**The densities of crystals that contain sulfur**

For 12 crystals that contain sulfur I calculated the densities with MS-PBEl, running the calculations in VASP. The results are in the table that follows. Unlike the other columns, the mean atomic mass follows from the formula alone.

```json
[
  {"crystal": "ZnS", "structure": "zinc blende", "density (g/cm³)": 4.0, "mean atomic mass (u)": 48.7},
  {"crystal": "ScMnS2", "structure": "P4/mmm", "density (g/cm³)": 3.8, "mean atomic mass (u)": 41.0},
  {"crystal": "CdSnS2", "structure": "P4/mmm", "density (g/cm³)": 5.4, "mean atomic mass (u)": 73.8},
  {"crystal": "BeS", "structure": "zinc blende", "density (g/cm³)": 2.3, "mean atomic mass (u)": 20.5},
  {"crystal": "KScS2", "structure": "R-3m", "density (g/cm³)": 2.6, "mean atomic mass (u)": 37.0},
  {"crystal": "NbS", "structure": "NiAs type", "density (g/cm³)": 6.7, "mean atomic mass (u)": 62.5},
  {"crystal": "NbS", "structure": "I4_1md", "density (g/cm³)": 6.7, "mean atomic mass (u)": 62.5},
  {"crystal": "Nb2SeS", "structure": "Pmm2", "density (g/cm³)": 7.4, "mean atomic mass (u)": 74.2},
  {"crystal": "NaScS2", "structure": "R-3m", "density (g/cm³)": 2.7, "mean atomic mass (u)": 33.0},
  {"crystal": "HgS", "structure": "zinc blende", "density (g/cm³)": 7.3, "mean atomic mass (u)": 116.3},
  {"crystal": "NbS", "structure": "rock salt", "density (g/cm³)": 6.5, "mean atomic mass (u)": 62.5},
  {"crystal": "MgCdS2", "structure": "P4/mmm", "density (g/cm³)": 4.3, "mean atomic mass (u)": 50.2}
]
```

The density ranges from 2.3 g/cm³ for BeS to 7.4 g/cm³ for Nb2SeS. As a tendency, the mean atomic mass and the density rise together in this table. The tendency does not hold for CdSnS2 and NbS (NiAs type). The mean atomic mass of CdSnS2 is 73.8 u and that of NbS (NiAs type) is 62.5 u, but the density of CdSnS2, 5.4 g/cm³, is lower than the 6.7 g/cm³ of NbS (NiAs type). Compared with NbS (NiAs type), CdSnS2 has the heavier atoms and still the lower density, because its volume per atom of 22.6 Å³ exceeds the 15.5 Å³ of NbS (NiAs type). Of the crystals in the table, 4 contain niobium. Their mean density is 6.8 g/cm³, while the others average 4.0 g/cm³.